This table collects calculated minimum optical phonon frequency and formation energy for 8 crystals of space group P2_1/c, obtained with PET-MAD-S 1.6 as implemented in UPET 0.3.1.

| crystal | min. optical phonon at Γ (cm⁻¹) | formation energy (eV/atom) |
|---|---|---|
| IrSnSe | 77.9 | −0.42 |
| AgIrTe4 | 26.6 | −0.18 |
| CaBeS4 | −251.9 | −0.96 |
| Na3LuF6 | −55.5 | −3.55 |
| LiScI2N2 | −114.3 | −0.94 |
| Na3YF6 | −56.0 | −3.55 |
| HfS2 | 63.0 | −1.74 |
| LiScN2Cl2 | −114.6 | −1.29 |

The formation energy and the minimum optical phonon frequency show no clear relation in this table. Of all entries, IrSnSe has the highest minimum optical phonon frequency (77.9 cm⁻¹) and CaBeS4 the lowest (−251.9 cm⁻¹). Imaginary phonon frequencies appear in the table as negative values, and their presence means that the structure is not stable in this form.